## Calculated values: minimum direct gap and effective hole mass of crystals of three elements

For 12 crystals of three elements, the minimum direct gap and effective hole mass given below were calculated with revPBE using PySCF 2.15.1. Before these calculations, the structures had been relaxed using PBEsol.

| crystal | minimum direct gap (eV) | hole mass (mₑ) |
|---|---|---|
| TiSiC2 (P-4m2) | 0.44 | 1.2 |
| InAlSb2 (P-4m2) | 0.59 | 0.1 |
| Al3AsP2 (Imm2) | 1.70 | 0.3 |
| Y2Se2O (Pnma) | 1.70 | 0.7 |
| HfSnO3 (cubic perovskite) | 1.79 | 0.4 |
| LuNbO4 (P-4m2) | 1.93 | 1.4 |
| YNbO4 (P-4m2) | 2.10 | 1.4 |
| ScNbO4 (P-4m2) | 2.16 | 1.3 |
| Al3As2P (P3m1) | 2.20 | 0.3 |
| HfPbO3 (cubic perovskite) | 2.47 | 0.5 |
| Si5PbN8 (F-43m) | 2.64 | 1.0 |
| GaAl3N4 (P3m1) | 3.45 | 0.7 |

Across the table, the effective hole mass and the minimum direct gap vary without a recognizable connection. Of the entries, 3 contain niobium. Their effective hole mass averages 1.4 mₑ, against 0.6 mₑ for the others.